What we had here were 20 films that contain phosphorus, and for each of them we calculated the surface energy, electron affinity, ionisation energy and mean nearest-neighbour distance with PBE, using VASP.

| crystal | crystal structure | film | surface energy (J/m²) | electron affinity (eV) | ionisation energy (eV) | mean nearest-neighbour distance (Å) |
|---|---|---|---|---|---|---|
| Al2AsP(11-20) | R3m | 17.9 Å | 0.78 | 4.415 | 5.44 | 2.394 |
| AlGa2SbP2(11-20) | P3m1 | 6.1 Å | 0.57 | 4.846 | 5.14 | 2.422 |
| K2Pb2SbP(11-20) | P3m1 | 6.7 Å | 0.27 | 2.920 | 3.45 | 2.979 |
| TaNbAsP(010) | Imm2 | 3.4 Å | 1.76 | 4.747 | 4.84 | 2.458 |
| GaIn2P3(100) | I-4m2 | 4.1 Å | 0.48 | 3.866 | 5.36 | 2.423 |
| B2PN(11-20) | R3m | 5.8 Å | −0.12 | 4.200 | 5.37 | 1.577 |
| Ga2In2AsP3(11-20) | R3m | 10.2 Å | 0.51 | 4.100 | 5.09 | 2.442 |
| In5AsP4(100) | Imm2 | 8.5 Å | 0.54 | 4.034 | 5.16 | 2.565 |
| Hg2PBr(11-20) | R3m | 4.3 Å | 0.02 | 3.867 | 5.83 | 2.494 |
| Al2Ga3As3P2(100) | Imm2 | 4.0 Å | 0.54 | 3.643 | 5.53 | 2.353 |
| Al3AsP2(100) | Pmn2_1 | 5.9 Å | 0.87 | 5.100 | 5.48 | 2.373 |
| AlGa5P6(010) | Cm | 11.7 Å | 0.73 | 4.234 | 5.41 | 2.361 |
| GaBP2(100) | P-4m2 | 15.8 Å | 0.81 | 4.648 | 4.72 | 2.119 |
| GaP(10-10) | wurtzite | 13.4 Å | 0.64 | 3.854 | 5.23 | 2.349 |
| AlGa2P3(100) | Cmc2_1 | 11.6 Å | 0.63 | 3.844 | 5.54 | 2.352 |
| GaAlP2(010) | Pmc2_1 | 13.4 Å | 0.62 | 4.081 | 5.48 | 2.346 |
| Mg4PBr5(10-10) | P-62m | 20.4 Å | 0.08 | 3.490 | 5.53 | 2.563 |
| Ga6AsP5(100) | C2 | 5.9 Å | 0.78 | 4.871 | 5.27 | 2.372 |
| K3P(10-11) | P6_3/mmc | 8.9 Å | 0.23 | 2.131 | 2.15 | 3.332 |
| Al5SbAs3P(11-20) | R3m | 6.1 Å | 0.68 | 4.998 | 5.13 | 2.457 |

On the whole, electron affinity and surface energy moved together here. Where the electron affinity was larger, the surface energy was mostly higher. One exception was B2PN(11-20) against Al2Ga3As3P2(100). B2PN(11-20) had the larger electron affinity (4.200 eV against 3.643 eV), yet its surface energy was lower, −0.12 J/m² against 0.54 J/m².